**Ionisation energy and minimum direct gap of films that contain selenium**

The table lists the ionisation energy and minimum direct gap of 9 films that contain selenium, calculated with HSE06 in the unnamed code. All structures were taken from an earlier relaxation with PBEsol.

<table>
<tr><th>crystal</th><th>crystal structure</th><th>film</th><th>ionisation energy (eV)</th><th>minimum direct gap (eV)</th></tr>
<tr><td>MgZnSe2(11-20)</td><td>R3m</td><td>8.2 Å</td><td>6.61</td><td>3.325</td></tr>
<tr><td>MgZn4Se4S(11-20)</td><td>R3m</td><td>6.0 Å</td><td>6.37</td><td>3.207</td></tr>
<tr><td>NaAuSe(11-20)</td><td>P6_3/mmc</td><td>8.8 Å</td><td>5.82</td><td>3.104</td></tr>
<tr><td>Cd4Se3S(010)</td><td>Cm</td><td>10.6 Å</td><td>6.40</td><td>2.424</td></tr>
<tr><td>Cu4SeO(110)</td><td>P-43m</td><td>6.6 Å</td><td>5.81</td><td>1.909</td></tr>
<tr><td>ZnHgTeSe(11-20)</td><td>R3m</td><td>8.6 Å</td><td>5.78</td><td>1.729</td></tr>
<tr><td>Hg2TeSe(11-20)</td><td>P3m1</td><td>8.9 Å</td><td>5.65</td><td>1.433</td></tr>
<tr><td>Cs2NbCuSe4(100)</td><td>Fddd</td><td>5.7 Å</td><td>4.36</td><td>1.226</td></tr>
<tr><td>Ga2HgSe2(010)</td><td>C2/m</td><td>7.5 Å</td><td>4.68</td><td>1.047</td></tr>
</table>

A larger minimum direct gap tends to come with a higher ionisation energy. Compare MgZn4Se4S(11-20) and Cd4Se3S(010). With 3.207 eV, the minimum direct gap of MgZn4Se4S(11-20) is larger than the 2.424 eV of Cd4Se3S(010), yet its ionisation energy, 6.37 eV, is lower than 6.40 eV. No crystal in the table exceeds the minimum direct gap of MgZnSe2(11-20), 3.325 eV, and none falls below that of Ga2HgSe2(010), 1.047 eV.